Here we compare 12 films with (11-20) faces by their electron affinity and band gap. Every value comes from a PBE calculation in GPAW.

<table>
<tr><th>crystal</th><th>crystal structure</th><th>film</th><th>electron affinity (eV)</th><th>band gap (eV)</th></tr>
<tr><td>LiHF2(11-20)</td><td>R-3m</td><td>6.1 Å</td><td>0.898</td><td>7.566</td></tr>
<tr><td>MgCdTe2(11-20)</td><td>P3m1</td><td>4.6 Å</td><td>3.261</td><td>2.545</td></tr>
<tr><td>MgZnO2(11-20)</td><td>P3m1</td><td>4.9 Å</td><td>3.499</td><td>2.204</td></tr>
<tr><td>Si2Sn(11-20)</td><td>P-3m1</td><td>4.1 Å, H-capped</td><td>3.110</td><td>1.986</td></tr>
<tr><td>NaBiTeSe(11-20)</td><td>R3m</td><td>4.4 Å</td><td>3.123</td><td>1.712</td></tr>
<tr><td>AlCuO2(11-20)</td><td>P6_3/mmc</td><td>7.2 Å</td><td>3.243</td><td>1.482</td></tr>
<tr><td>SnPb2Se2S(11-20)</td><td>P3m1</td><td>8.6 Å</td><td>3.493</td><td>1.000</td></tr>
<tr><td>Ag2BrCl(11-20)</td><td>R-3m</td><td>6.1 Å</td><td>4.826</td><td>0.724</td></tr>
<tr><td>InSb(11-20)</td><td>wurtzite</td><td>11.7 Å</td><td>4.015</td><td>0.675</td></tr>
<tr><td>Li3As(11-20)</td><td>P6/mmm</td><td>6.8 Å</td><td>3.280</td><td>0.664</td></tr>
<tr><td>CrAuO2(11-20)</td><td>R-3m</td><td>4.6 Å</td><td>4.274</td><td>0.179</td></tr>
<tr><td>YInN2(11-20)</td><td>R-3m</td><td>6.9 Å</td><td>3.595</td><td>0.167</td></tr>
</table>

- The largest electron affinity belongs to Ag2BrCl(11-20) (4.826 eV) and the smallest to LiHF2(11-20) (0.898 eV).
- Where the electron affinity is larger, the band gap tends to be smaller.
- With an electron affinity of 3.499 eV, MgZnO2(11-20) outranks AlCuO2(11-20) at 3.243 eV. Its band gap, however, comes out larger: 2.204 eV for MgZnO2(11-20) against 1.482 eV for AlCuO2(11-20).
- Ag2BrCl(11-20) and YInN2(11-20) break the pattern too. Ag2BrCl(11-20) has the larger electron affinity, 4.826 eV against 3.595 eV, yet its band gap of 0.724 eV is larger than the 0.167 eV of YInN2(11-20).